### Computed Poisson's ratio, lattice parameter a and shear modulus for crystals with the half-Heusler structure

For 15 crystals with the half-Heusler structure, the table gives the Poisson's ratio, lattice parameter a and shear modulus as obtained from PBE calculations carried out with Quantum ESPRESSO.

| crystal | Poisson's ratio | a (Å) | shear modulus (GPa) |
|---|---|---|---|
| YAuSn | 0.291 | 6.7413 | 39.4 |
| YPdBi | 0.297 | 6.7275 | 36.8 |
| ScAuSn | 0.291 | 6.5094 | 43.8 |
| HfNiPb | 0.262 | 6.2200 | 64.8 |
| ZrPtGe | 0.319 | 6.1985 | 59.9 |
| HfPtGe | 0.322 | 6.1853 | 60.3 |
| LiZnAs | 0.201 | 5.9662 | 40.5 |
| ZrNiGe | 0.259 | 5.8918 | 79.1 |
| ZrCoAs | 0.273 | 5.8399 | 81.7 |
| VFeSb | 0.335 | 5.7949 | 59.3 |
| LaOF | 0.324 | 5.7722 | 47.3 |
| LiZnP | 0.181 | 5.7457 | 51.2 |
| ZrCoP | 0.289 | 5.6984 | 82.1 |
| TiNiGe | 0.260 | 5.6664 | 83.1 |
| LiZnN | 0.207 | 4.9165 | 84.1 |

There is a general tendency in the table for the lattice parameter a to be smaller when the shear modulus is higher. HfNiPb and LaOF go against this trend. HfNiPb has the higher shear modulus of the two (64.8 GPa against 47.3 GPa), yet its lattice parameter a, 6.2200 Å, is larger than that of LaOF, 5.7722 Å. The highest shear modulus in the table belongs to LiZnN (84.1 GPa), the lowest to YPdBi (36.8 GPa). Taking the 4 crystals that contain zirconium as one group and the rest as another, the mean shear modulus comes to 75.7 GPa and 55.5 GPa. The series LiZnN 84.1 GPa, LiZnP 51.2 GPa, LiZnAs 40.5 GPa replaces a single element by the next one down its group, and each step lowers the shear modulus.